Using GPAW with PBEsol, we calculated the density of states near the Fermi level, net spin moment per atom and degree of spin polarisation near the Fermi level of 10 crystals that contain iron. Here are the numbers. The crystal structures used here had been relaxed beforehand with PBE. The mean atomic mass in the table comes straight from the formula, not from the calculations.

```
crystal,structure,DOS within 0.2 eV of the Fermi level (states/eV per atom),mean atomic mass (u),net moment per atom (μB),degree of spin polarisation (%)
Fe2Co7Ni,P3m1,1.02,58.29,1.673,57
NaNb2FeO6,P4/mmm,0.60,36.06,0.332,73
Mn2FeSnC,P4/mmm,0.96,59.29,0.573,19
FePt5,P-3m1,1.26,171.87,0.594,1
Li2CrFeO4,I-4m2,0.60,23.21,0.884,14
FeAuIr6,P4/mmm,1.33,175.77,0.354,30
MnFe2Co,Pmmm,0.97,56.39,2.013,53
Fe3Rh3AsP2,Pm,0.74,68.13,0.693,78
FeO,rock salt,0.65,35.92,2.000,99
SrCaTiFeO6,F-43m,0.31,32.74,0.200,99
```

Of all the crystals listed, FeAuIr6 has the highest density of states near the Fermi level at 1.33 states/eV per atom, while SrCaTiFeO6 has the lowest at 0.31 states/eV per atom. On the whole, the mean atomic mass goes up with the density of states near the Fermi level: where the density of states near the Fermi level is higher, the mean atomic mass is mostly higher too. The trend does not hold for Fe2Co7Ni and Fe3Rh3AsP2. The density of states near the Fermi level is 1.02 states/eV per atom for Fe2Co7Ni and 0.74 states/eV per atom for Fe3Rh3AsP2, while the mean atomic mass is 58.29 u for Fe2Co7Ni, which is lower than the 68.13 u of Fe3Rh3AsP2. On average, the density of states near the Fermi level is 0.54 states/eV per atom for the 4 crystals that contain oxygen and 1.05 states/eV per atom for all others.